Computed band gap and formation energy of selected crystals of space group P6_3cm

The following band gap and formation energy of 7 crystals of space group P6_3cm come from calculations I ran in VASP with PBEsol. Note on the table: the mean atomic mass is taken from the formula and is not a calculated quantity.

| crystal | band gap (eV) | mean atomic mass (u) | formation energy (eV/atom) |
|---|---|---|---|
| YGaO3 | 3.0 | 41.33 | -2.855 |
| LuGaO3 | 2.7 | 58.54 | -2.824 |
| ScGaO3 | 3.3 | 32.54 | -2.818 |
| Li8TiO6 | 4.1 | 13.29 | -2.232 |
| Li8SiO6 | 4.6 | 11.97 | -2.228 |
| Li8GeO6 | 3.6 | 14.94 | -1.993 |
| Li8SnO6 | 2.3 | 18.01 | -1.883 |

I find the largest value of band gap for Li8SiO6, 4.6 eV, and the smallest for Li8SnO6, 2.3 eV. As a rule, a larger band gap goes with a lower mean atomic mass here, with some exceptions. The tendency does not hold for YGaO3 and Li8SnO6. Although YGaO3 has the larger band gap, 3.0 eV compared with 2.3 eV, its mean atomic mass of 41.33 u is higher than the 18.01 u of Li8SnO6.